Crystals of space group R-3m that contain oxygen: density and volume per atom

The following 11 crystals of space group R-3m that contain oxygen were calculated with PBE, using VASP 6.6.1. For each crystal the table shows the density and volume per atom.

| crystal | density (g/cm³) | volume per atom (Å³) |
|---|---|---|
| LiCoO2 | 5.0 | 8.2 |
| AlO5 | 3.1 | 9.5 |
| Ta2Si2O | 10.1 | 14.3 |
| MgSn2O3 | 5.7 | 15.1 |
| LuAg3O3 | 7.8 | 16.7 |
| Ca2AlO | 2.5 | 20.5 |
| BaTa3O2 | 8.5 | 23.1 |
| In5O | 6.8 | 24.0 |
| Hf3NbO | 8.8 | 24.4 |
| Te3O7 | 3.3 | 24.8 |
| Na3AlO3 | 1.3 | 26.9 |

For this set of crystals, the density does not follow the volume per atom in any obvious way. Density here is computed as the mean atomic mass in u divided by the volume per atom in Å³, and then multiplied by 1.6605 to express it in g/cm³. The volume per atom is largest for Na3AlO3 (26.9 Å³) and smallest for LiCoO2 (8.2 Å³).